Using the unnamed code at the PBEsol level, we calculated the transverse speed of sound, Young's modulus, Poisson's ratio and longitudinal speed of sound of 6 crystals that contain zirconium. The results are tabulated below.

```json
[
  {"crystal": "ZrNi6Si4", "structure": "P-6m2", "transverse speed of sound (km/s)": 3.522, "Young's modulus (GPa)": 229, "Poisson's ratio": 0.31, "longitudinal speed of sound (km/s)": 6.8},
  {"crystal": "ZrAl2PbO6", "structure": "P4/mmm", "transverse speed of sound (km/s)": 4.198, "Young's modulus (GPa)": 321, "Poisson's ratio": 0.24, "longitudinal speed of sound (km/s)": 7.2},
  {"crystal": "ZrHfSi2S8", "structure": "I-4m2", "transverse speed of sound (km/s)": 3.348, "Young's modulus (GPa)": 113, "Poisson's ratio": 0.29, "longitudinal speed of sound (km/s)": 6.2},
  {"crystal": "ZrHfNb2N4", "structure": "P-6m2", "transverse speed of sound (km/s)": 4.205, "Young's modulus (GPa)": 432, "Poisson's ratio": 0.26, "longitudinal speed of sound (km/s)": 7.4},
  {"crystal": "ZrNb2WN4", "structure": "P3m1", "transverse speed of sound (km/s)": 4.132, "Young's modulus (GPa)": 441, "Poisson's ratio": 0.28, "longitudinal speed of sound (km/s)": 7.4},
  {"crystal": "Sr3ZrTiRuO9", "structure": "P3m1", "transverse speed of sound (km/s)": 4.098, "Young's modulus (GPa)": 245, "Poisson's ratio": 0.27, "longitudinal speed of sound (km/s)": 7.3}
]
```

On the whole, the Poisson's ratio tends to fall as the transverse speed of sound rises. For ZrNi6Si4 and ZrHfSi2S8 the pattern is reversed: ZrNi6Si4 has the higher transverse speed of sound (3.522 km/s vs 3.348 km/s) but the higher Poisson's ratio (0.31 vs 0.29).

These results say nothing about whether every crystal listed can actually be made. Some are known only as calculated structures.